This table covers 7 indium vacancies. For each crystal it gives gap between filled and empty levels and maximum atomic spin moment, as calculated with HSEsol in the unnamed code. Relaxation of the structures was done separately, with PBE.

```
crystal    crystal structure                                      defect  gap between filled and empty levels (eV)  max. spin moment of an atom (μB)
GaIn3N4                P-43m                In vacancy, cell of 31 atoms                                       0.2                               0.5
GaInN2                   R3m                In vacancy, cell of 27 atoms                                       0.9                               0.7
ScIn2N3               Cmc2_1  In vacancy (site 1 of 2), cell of 23 atoms                                       0.8                               0.7
In4AsPO10                 P1  In vacancy (site 4 of 4), cell of 31 atoms                                       0.7                               0.1
ScInO3                   R32                In vacancy, cell of 39 atoms                                       1.3                               0.7
ScAl2InO6                 R3                In vacancy, cell of 39 atoms                                       0.8                               0.6
Al3InO6                   R3                In vacancy, cell of 39 atoms                                       0.8                               0.6
```

The gap between filled and empty levels is largest for the In vacancy in ScInO3 (1.3 eV). It is smallest for the In vacancy in GaIn3N4 (0.2 eV). Where the maximum atomic spin moment is larger, the gap between filled and empty levels is usually larger too. The tendency fails for the In vacancy in GaIn3N4 and the In vacancy in In4AsPO10. The maximum atomic spin moment is 0.5 μB for the In vacancy in GaIn3N4 and 0.1 μB for the In vacancy in In4AsPO10. The gap between filled and empty levels is 0.2 eV for the In vacancy in GaIn3N4 and 0.7 eV for the In vacancy in In4AsPO10, so that of the In vacancy in GaIn3N4 is smaller. The 3 crystals that contain scandium have a mean gap between filled and empty levels of 1.0 eV. For the others the mean is 0.7 eV.